### Films with (110) faces: calculated density of states near the Fermi level and maximum atomic spin moment

For this numerical experiment the density of states near the Fermi level and maximum atomic spin moment of 6 films with (110) faces were calculated with PBE, using CP2K 2026.2, and the results are collected in the following table. As a preliminary step, the crystal structures had been relaxed with PBEsol, and these structures were then used unchanged.

```
crystal	crystal structure	film	DOS within 0.2 eV of the Fermi level (states/eV per atom)	max. spin moment of an atom (μB)
TiCo(110)	CsCl type	16.6 Å	0.769	1.0
Co2Pd(110)	–	7 Å, Pd at the surface	1.053	2.0
Fe(110)	bcc	5.9 Å	0.974	2.7
FeCo(110)	CsCl type	4.0 Å	0.717	2.9
FeCo2Si(110)	Heusler	5.9 Å	0.702	3.1
Cr3Te4(110)	C2/m	3.7 Å	0.422	4.2
```

At the upper end of the density of states near the Fermi level values stands Co2Pd(110) with 1.053 states/eV per atom, and at the lower end stands Cr3Te4(110) with 0.422 states/eV per atom. The maximum atomic spin moment and the density of states near the Fermi level broadly move in opposite directions, so that crystals whose maximum atomic spin moment is larger usually have a lower density of states near the Fermi level. An exception to the trend appears when Co2Pd(110) is compared with TiCo(110). The maximum atomic spin moment of Co2Pd(110), 2.0 μB, is larger than that of TiCo(110), 1.0 μB, and still its density of states near the Fermi level is higher, 1.053 states/eV per atom against 0.769 states/eV per atom.